### Films that contain cobalt compared by density of states near the Fermi level and maximum atomic spin moment

Below are 8 films that contain cobalt with their density of states near the Fermi level and maximum atomic spin moment, as calculated using the unnamed plane-wave code with r2SCAN. All geometries come from an earlier relaxation with PBEsol.

| crystal | crystal structure | film | DOS within 0.2 eV of the Fermi level (states/eV per atom) | max. spin moment of an atom (μB) |
|---|---|---|---|---|
| CoRh2Ru(001) | – | 8 Å, Ru at the surface | 1.3 | 2.1 |
| VCo6Ge6(10-11) | P6/mmm | 11.2 Å | 0.7 | 2.1 |
| AlCoCu(110) | I4mm | 4.0 Å | 0.7 | 1.6 |
| CoNiB(010) | Ima2 | 4.9 Å | 0.7 | 1.6 |
| CoCu2(100) | C2/m | 18.4 Å | 0.6 | 1.9 |
| Al2Co3Si(001) | – | 12 Å, Si at the surface | 0.6 | 1.1 |
| CoRuSiGe(100) | P2_1 | 13.9 Å | 0.4 | 1.0 |
| CoS2(001) | Pa-3 | 8.1 Å | 0.3 | 0.9 |

By and large, density of states near the Fermi level increases along with maximum atomic spin moment across these crystals. One exception: CoCu2(100) has the larger maximum atomic spin moment (1.9 μB against 1.6 μB for AlCoCu(110)), yet its density of states near the Fermi level (0.6 states/eV per atom) is lower than that of AlCoCu(110) (0.7 states/eV per atom).